# Crystals of space group R3m that contain selenium: volume per atom and band gap

Recorded below are the volume per atom and band gap of 9 crystals of space group R3m that contain selenium. Every value was calculated with PBE+D3(BJ) using the unnamed plane-wave code.

| crystal | volume per atom (Å³) | band gap (eV) |
|---|---|---|
| Li2Ga2TeSe3 | 22.363 | 0.00 |
| ZnHgTeSe | 28.609 | 0.00 |
| ScSb3Te2Se | 27.900 | 0.00 |
| Bi3AsTe3Se3 | 29.078 | 0.19 |
| ZnPbTeSe | 31.443 | 0.79 |
| WSeS | 18.502 | 0.83 |
| TiSeS | 19.780 | 0.00 |
| WTeSe | 21.954 | 0.74 |
| Sb2TeSeS | 26.990 | 0.49 |

The largest volume per atom belongs to ZnPbTeSe (31.443 Å³) and the smallest to WSeS (18.502 Å³). The band gap and the volume per atom show no evident connection here. A mean volume per atom of 21.757 Å³ is found for the 3 crystals that contain sulfur, and of 26.891 Å³ for the rest.